The following table holds calculated values of the elastic constant C12, Young's modulus and elastic constant C11 for 11 crystals of space group F-43m. The calculations were done with PET-OMat-S in UPET 0.3.1.

<table>
<tr><th>crystal</th><th>C12 (GPa)</th><th>Young's modulus (GPa)</th><th>C11 (GPa)</th></tr>
<tr><td>SrLiTiH6</td><td>22.23</td><td>53.18</td><td>63.98</td></tr>
<tr><td>Li2ZnGe</td><td>38.74</td><td>83.01</td><td>73.30</td></tr>
<tr><td>LiInCdNi</td><td>60.10</td><td>93.88</td><td>97.58</td></tr>
<tr><td>ZnFeCo4S8</td><td>72.61</td><td>123.17</td><td>145.45</td></tr>
<tr><td>LiMgPtSn</td><td>75.05</td><td>91.77</td><td>100.90</td></tr>
<tr><td>GdAgHgPt</td><td>80.06</td><td>17.54</td><td>82.89</td></tr>
<tr><td>LuAlNiRe</td><td>109.34</td><td>111.08</td><td>170.37</td></tr>
<tr><td>AlCu2Ag</td><td>114.63</td><td>69.73</td><td>119.89</td></tr>
<tr><td>AlAgPtRu</td><td>162.74</td><td>123.10</td><td>203.26</td></tr>
<tr><td>AlCo4W</td><td>171.68</td><td>253.13</td><td>324.42</td></tr>
<tr><td>ScHfIr4</td><td>179.75</td><td>265.58</td><td>333.52</td></tr>
</table>

The elastic constant C11 and the elastic constant C12 broadly rise together: the crystals with a higher elastic constant C11 mostly have a higher elastic constant C12. Against this tendency, ZnFeCo4S8 has a higher elastic constant C11 than GdAgHgPt (145.45 GPa against 82.89 GPa) and still a lower elastic constant C12 (72.61 GPa against 80.06 GPa).